## Computed distance to the site's neighbours, change in volume per atom and gap between filled and empty levels across strontium-doped crystals that contain oxygen

Calculated distance to the site's neighbours, change in volume per atom and gap between filled and empty levels are given for 15 strontium-doped crystals that contain oxygen, using PBEsol as implemented in VASP 6.6.1.

```json
[
  {"crystal": "MgO", "crystal structure": "rock salt", "defect": "Sr-doped, cell of 54 atoms", "mean distance to neighbours (Å)": 2.3001, "change in volume (%)": 3.4, "gap between filled and empty levels (eV)": 4.372},
  {"crystal": "Ba4Ta2O9", "crystal structure": "P6_3/m", "defect": "Sr-doped, cell of 30 atoms", "mean distance to neighbours (Å)": 2.4251, "change in volume (%)": -3.6, "gap between filled and empty levels (eV)": 4.128},
  {"crystal": "BaZrO3", "crystal structure": "cubic perovskite", "defect": "Sr-doped, cell of 40 atoms", "mean distance to neighbours (Å)": 2.9313, "change in volume (%)": -0.5, "gap between filled and empty levels (eV)": 3.127},
  {"crystal": "Ba3Hf2SnO9", "crystal structure": "P4/mmm", "defect": "Sr-doped, cell of 30 atoms", "mean distance to neighbours (Å)": 2.9015, "change in volume (%)": -0.6, "gap between filled and empty levels (eV)": 2.740},
  {"crystal": "Ba2H3NO6", "crystal structure": "P-62m", "defect": "Sr-doped, cell of 24 atoms", "mean distance to neighbours (Å)": 2.7949, "change in volume (%)": -3.6, "gap between filled and empty levels (eV)": 2.480},
  {"crystal": "Ba2ZrSnO6", "crystal structure": "P4/mmm", "defect": "Sr-doped, cell of 30 atoms", "mean distance to neighbours (Å)": 2.9071, "change in volume (%)": -0.6, "gap between filled and empty levels (eV)": 2.398},
  {"crystal": "Ba2ZrPbO6", "crystal structure": "Fm-3m", "defect": "Sr-doped, cell of 40 atoms", "mean distance to neighbours (Å)": 2.9604, "change in volume (%)": -0.5, "gap between filled and empty levels (eV)": 2.301},
  {"crystal": "Ba3ZrSn2O9", "crystal structure": "P4/mmm", "defect": "Sr-doped, cell of 30 atoms", "mean distance to neighbours (Å)": 2.9064, "change in volume (%)": -0.8, "gap between filled and empty levels (eV)": 1.500},
  {"crystal": "Na6S5O", "crystal structure": "P3", "defect": "Sr-doped, cell of 36 atoms", "mean distance to neighbours (Å)": 2.3925, "change in volume (%)": 0.2, "gap between filled and empty levels (eV)": 0.000},
  {"crystal": "InGaZnO4", "crystal structure": "R3m", "defect": "Sr-doped, cell of 28 atoms", "mean distance to neighbours (Å)": 2.4204, "change in volume (%)": 2.8, "gap between filled and empty levels (eV)": 0.000},
  {"crystal": "LaMg2TaO6", "crystal structure": "R-3", "defect": "Sr-doped, cell of 40 atoms", "mean distance to neighbours (Å)": 2.4575, "change in volume (%)": 0.3, "gap between filled and empty levels (eV)": 0.000},
  {"crystal": "KNbO3", "crystal structure": "R3m", "defect": "Sr-doped, cell of 35 atoms", "mean distance to neighbours (Å)": 2.7725, "change in volume (%)": -1.1, "gap between filled and empty levels (eV)": 0.000},
  {"crystal": "LaCrO3", "crystal structure": "R-3c", "defect": "Sr-doped, cell of 40 atoms", "mean distance to neighbours (Å)": 2.6757, "change in volume (%)": -0.7, "gap between filled and empty levels (eV)": 0.000},
  {"crystal": "LuYO3", "crystal structure": "P-3m1", "defect": "Sr-doped, cell of 30 atoms", "mean distance to neighbours (Å)": 2.5145, "change in volume (%)": 3.0, "gap between filled and empty levels (eV)": 0.000},
  {"crystal": "LaCuO2", "crystal structure": "R-3m", "defect": "Sr-doped, cell of 32 atoms", "mean distance to neighbours (Å)": 2.5200, "change in volume (%)": 0.4, "gap between filled and empty levels (eV)": 0.000}
]
```

We see no systematic dependence of change in volume per atom on gap between filled and empty levels here. Crystals that contain barium (7 in total) have a mean gap between filled and empty levels of 2.668 eV, against 0.546 eV for the others.